# Crystals that contain tellurium, calculated band gaps

In the table below, 18 crystals that contain tellurium are listed together with their band gaps, which were calculated with PBEsol using GPAW. Prior to these calculations, all structures were relaxed with r2SCAN. The values of the mean atomic mass follow directly from the chemical formula and are not calculated results.

```
crystal,band gap (eV),mean atomic mass (u)
K2Te (antifluorite),1.90,68.60
Ga2TeSeS (Cc),1.85,75.62
Pb4Te2SeS (P3m1),0.90,149.38
ZnCdTe2 (P3m1),0.66,108.25
Mg2ZnCdHg2Te6 (Pmm2),0.57,116.10
BeCd4Te3Se2 (Cm),0.54,99.94
Pb6Te2SeS3 (C2/m),0.42,139.46
MgCdHg2Te4 (Pmm2),0.25,131.04
Zn3Cd5Te2Se2S4 (Cm),0.20,81.22
Ge6Te3Se2S (C2/m),0.19,84.05
ReSnTe2S2 (Imm2),0.00,104.04
GeSnTeSe (P4/mmm),0.00,99.48
CdSnTeS (P4/mmm),0.00,97.69
Cu2HgGeTe4 (I-42m),0.00,113.84
PbBiSbTe4 (I-4m2),0.00,149.76
ZrPdTe4 (P-3m1),0.00,118.01
GeSnTeS (P4/mmm),0.00,87.75
LuGa3Te4 (I422),0.00,111.82
```

Pb4Te2SeS and PbBiSbTe4 have nearly the same mean atomic mass (149.38 u and 149.76 u), but clearly different values of the band gap (0.90 eV and 0.00 eV). In this set of crystals, the band gap shows no clear dependence on the mean atomic mass. Averaged over the 4 crystals that contain tin, the band gap is 0.00 eV, and averaged over the others, 0.53 eV.